Calculated gap between filled and empty levels, maximum atomic spin moment and substitution energy of 7 tellurium-doped crystals that contain iodine (PBEsol, VASP).

```
crystal,crystal structure,defect,gap between filled and empty levels (eV),max. spin moment of an atom (μB),substitution energy (eV)
RbKIBr,P4/mmm,"Te-doped, cell of 32 atoms",0.120,0.423,2.882
Cs2PtIBr3,Amm2,"Te-doped, cell of 28 atoms",0.060,0.325,1.835
Cs2IBr,I4/mmm,"Te-doped, −0.8% biaxial strain in the (001) plane, cell of 32 atoms",0.000,0.389,3.111
BaScIO2,Cmcm,"Te-doped, cell of 30 atoms",0.026,0.361,2.392
TlAg2I3,Cmcm,"Te-doped, cell of 24 atoms",0.230,0.285,1.616
KNaI2,R-3m,"Te-doped, cell of 28 atoms",0.188,0.396,2.744
MgIBr,–,"Te-doped, sheet, cell of 36 atoms",0.000,0.306,2.365
```

At 0.423 μB, the maximum atomic spin moment of Te-doped RbKIBr is the largest maximum atomic spin moment in the table. At 0.285 μB, that of Te-doped TlAg2I3 is the smallest maximum atomic spin moment. A larger maximum atomic spin moment tends to go with a higher substitution energy, with some exceptions. Te-doped RbKIBr is an exception: its maximum atomic spin moment is larger than that of Te-doped Cs2IBr (0.423 μB against 0.389 μB), yet its substitution energy is lower (2.882 eV against 3.111 eV).